## Results for crystals that contain germanium: band gap and effective hole mass

Here are 12 crystals that contain germanium. For each one we give the band gap and effective hole mass, calculated with WC in FLEUR MaX-R8.1. The crystal structures were relaxed beforehand with a different method, PBE.

```
crystal	structure	band gap (eV)	hole mass (mₑ)
Ge2PbTe3	P-3m1	0.487	0.080
CaGaGeH	P3m1	0.382	0.136
GePb2SeS2	P3m1	0.428	0.191
Si11Ge	P-4m2	0.450	0.207
ZnGeN2	R-3m	0.617	0.635
Ti2Pt2SiGe	P-4m2	0.851	0.692
Ti2PdPtSiGe	Pmm2	0.810	0.787
Ti2PdPtSiGe	P-4m2	0.816	0.791
Si3GeO8	Cmmm	3.502	1.323
Ge3SnO8	Cmmm	0.767	1.404
GeSn3O8	Cmmm	0.525	1.495
TiGeO4	Pmmm	1.247	1.625
```

Compare the band gap with the effective hole mass. On the whole, a larger band gap comes with a larger effective hole mass. Ti2Pt2SiGe and GeSn3O8 break the pattern. Ti2Pt2SiGe has the larger band gap, at 0.851 eV against 0.525 eV. Its effective hole mass, 0.692 mₑ, is smaller than the 1.495 mₑ of GeSn3O8. Among the crystals that contain oxygen, 4 in all, the mean effective hole mass is 1.462 mₑ. Among the others it is 0.440 mₑ. The effective hole mass spans a range from 0.080 mₑ for Ge2PbTe3 to 1.625 mₑ for TiGeO4. A calculated crystal is not always a real one. Calculations of this kind do not show whether all of these can be made, and some exist only on paper.